## Calculated maximum zone-centre phonon frequency without LO shift and band gap of crystals that contain sulfur

For 10 crystals that contain sulfur we computed the maximum zone-centre phonon frequency without LO shift and band gap at the PBEsol level in Quantum ESPRESSO. The results are given in the following table.

| crystal | structure | max. phonon at Γ, no LO shift (cm⁻¹) | band gap (eV) |
|---|---|---|---|
| Cs2ZnS2O6 | R-3m | 920.44 | 3.866 |
| Sc2SO2 | P6_3/mmc | 606.56 | 1.939 |
| BaS2 | I4/mmm | 499.46 | 1.141 |
| Na2Mg2CS | P4mm | 495.15 | 0.667 |
| AuIrS2 | R-3m | 461.95 | 0.945 |
| NaNbS3 | R3c | 460.00 | 0.744 |
| TiSeS | I2_12_12_1 | 419.85 | 0.966 |
| KSbS2 | C2/c | 319.03 | 1.327 |
| Zn5TeS4 | I-4m2 | 316.77 | 1.008 |
| Na2S | P6_3/mmc | 273.38 | 1.690 |

Of all the crystals listed, Cs2ZnS2O6 has the highest maximum zone-centre phonon frequency without LO shift at 920.44 cm⁻¹, while Na2S has the lowest at 273.38 cm⁻¹. Comparing the maximum zone-centre phonon frequency without LO shift with the band gap across the table shows no clear pattern.